# Single layers: calculated band gap, ionisation energy and maximum atomic spin moment

Calculations with SCAN in VASP 6.6.1 provide the band gap, ionisation energy and maximum atomic spin moment of the 10 single layers compiled below. The calculations used structures previously relaxed with PBEsol.

```
crystal,band gap (eV),ionisation energy (eV),max. spin moment of an atom (μB)
MnNi2Cl6,1.944,6.68,4.5
MnBi2Se4,0.924,5.39,4.4
MnBi2Te4,0.774,4.83,4.3
CrI3,1.751,5.98,3.1
CrBr3,2.624,7.03,3.0
CrCl3,3.032,7.52,2.9
CdNi2Cl6,2.693,7.41,1.6
NiCl2,2.495,7.16,1.6
NiBr2,1.973,6.53,1.5
NiI2,1.297,5.68,1.4
```

The band gap of CrCl3, 3.032 eV, is the largest band gap in the set. At the other end lies MnBi2Te4, with 0.774 eV. A higher ionisation energy generally goes with a larger band gap in this set. MnNi2Cl6 and NiBr2 run counter to this trend. The ionisation energy is 6.68 eV for MnNi2Cl6 and 6.53 eV for NiBr2, whereas the band gap is 1.944 eV and 1.973 eV, so that the band gap of MnNi2Cl6 is smaller despite its higher ionisation energy. For the 3 crystals that contain manganese, the band gap averages 1.214 eV. The other crystals average 2.266 eV.